Calculated band gaps for crystals of space group R3

The rows hold 15 crystals of space group R3. Their band gaps are calculated values, obtained with HSE06 in the unnamed code. Before these calculations, each structure was relaxed with r2SCAN. The mean atomic mass was not computed. It is read off the chemical formula.

```
crystal    mean atomic mass (u)  band gap (eV)
Ti2AlCuO6                  28.2           2.24
Mg2SiSnO6                  29.1           5.46
Y3AlO6                     39.0           6.23
GaIn3O6                    51.0           3.01
Al3Co4Si                   43.1           0.00
TaWMoP3                    92.3           0.00
YAl3O6                     26.6           6.85
TaWMoAs3                  114.3           0.00
TaWMoN3                    83.8           0.00
YIn3O6                     52.9           3.52
NaTi2BiO6                  42.4           4.05
HfZn2SiO6                  43.3           5.38
Fe4SiGe3                   58.7           0.00
SiBPN4                     18.0           5.64
LaFe2BiO6                  55.6           2.43
```

Of the crystals, 3 contain molybdenum. Their mean band gap is 0.00 eV, against 3.73 eV for the others. Sort the rows by band gap, and the mean atomic mass mostly falls. One exception is HfZn2SiO6. Its band gap is larger than that of Ti2AlCuO6, 5.38 eV against 2.24 eV. Yet its mean atomic mass is higher, 43.3 u against 28.2 u. Here too the tendency fails. The band gap of LaFe2BiO6 (2.43 eV) is larger than that of Al3Co4Si (0.00 eV), but the mean atomic mass of LaFe2BiO6 (55.6 u) is higher than that of Al3Co4Si (43.1 u).